Table: net spin moment per atom, density and formation energy of crystals that contain copper

Calculations with r2SCAN in the unnamed plane-wave code gave the net spin moment per atom, density and formation energy listed here. The table holds 6 crystals that contain copper.

```
crystal             net moment per atom (μB)  density (g/cm³)  formation energy (eV/atom)
RbNaCuBr4 (I-4m2)                        0.1              3.2                     -1.2188
Sr4MnCuO6 (C2/m)                         0.3              5.3                     -2.4947
Nb2Cu3O8 (P-1)                           0.2              5.6                     -1.8816
ZnCuGe2O6 (R3)                           0.1              6.3                     -1.5133
KEuCu5Pd5 (Cmm2)                         0.6              8.5                     -0.2102
CoNi3Cu8Ag4 (P3m1)                       0.2              9.5                      0.1919
```

The formation energy ranges from -2.4947 eV/atom for Sr4MnCuO6 to 0.1919 eV/atom for CoNi3Cu8Ag4. Compare formation energy and density. In most cases, the crystal with the higher formation energy also has the higher density.

RbNaCuBr4 and Nb2Cu3O8 are one exception. The formation energy of RbNaCuBr4 is higher (-1.2188 eV/atom against -1.8816 eV/atom). But its density is lower (3.2 g/cm³ against 5.6 g/cm³). Consider the 3 crystals that contain oxygen. On average their formation energy is -1.9632 eV/atom. The remaining crystals average -0.4124 eV/atom.